Crystals of three elements: volume per atom and density

The table lists the volume per atom and density of 9 crystals of three elements, calculated with revPBE+D3(BJ) in GPAW 26.7.0.

```
crystal	structure	volume per atom (Å³)	density (g/cm³)
BiSBr	Pnma	26.00	6.832
SrAuSi3	I4mm	18.71	6.546
CsLuS2	R-3m	27.16	5.685
MgZnO2	P4/mmm	9.58	5.275
Zn2TeS	P-4m2	23.11	5.218
MgCdTe2	I-42d	32.98	4.933
Cs2IF	R-3m	41.35	4.133
Cs2BrF	R-3m	38.08	3.976
Cs2ClF	R-3m	35.84	3.709
```

Looking at the density column, the highest value belongs to BiSBr (6.832 g/cm³) and the lowest to Cs2ClF (3.709 g/cm³). A higher density mostly goes with a smaller volume per atom in this table. Against this tendency, BiSBr has a higher density than MgZnO2 (6.832 g/cm³ against 5.275 g/cm³) and still a larger volume per atom (26.00 Å³ against 9.58 Å³). In this pair the denser crystal is BiSBr, despite its larger volume per atom. Its atoms are heavier on average (106.98 u against 30.42 u for MgZnO2), and because density is mean atomic mass divided by volume per atom, that explains the result. The series Cs2ClF 3.709 g/cm³, Cs2BrF 3.976 g/cm³, Cs2IF 4.133 g/cm³ replaces one element by the next in its group, and each step raises the density.